Here are the calculated formation energy and minimum direct gap of 13 crystals that contain germanium. Method: r2SCAN, run in GPAW.

| crystal | structure | formation energy (eV/atom) | minimum direct gap (eV) |
|---|---|---|---|
| Si3GeO8 | P-4m2 | -2.561 | 5.59 |
| BaGe2O5 | P-1 | -2.154 | 2.95 |
| GePb2O6 | C222 | -0.879 | 1.24 |
| HgGeH2O4 | Pmc2_1 | -1.074 | 0.89 |
| Ge2Sb2Te4Se | Cm | -0.058 | 0.44 |
| SrGeTeO6 | P312 | -2.024 | 4.34 |
| Si3Ge2Sn | P3m1 | 0.090 | 0.47 |
| MgGeO3 | Pnma | -2.252 | 3.81 |
| Li2CdGeTe4 | I-42m | -0.605 | 1.16 |
| Si5Ge7 | Pm | 0.015 | 0.77 |
| Si3Ge5Sn2 | Imm2 | 0.055 | 0.61 |
| K2GeBr6 | Fm-3m | -1.345 | 0.89 |
| HfGeO4 | P312 | -2.534 | 5.02 |

The minimum direct gap and the formation energy mostly run against each other: a larger minimum direct gap usually means a lower formation energy. GePb2O6 and K2GeBr6 break the trend. With 1.24 eV, the minimum direct gap of GePb2O6 is larger than the 0.89 eV of K2GeBr6. The formation energy of GePb2O6 is higher, though: -0.879 eV/atom against -1.345 eV/atom.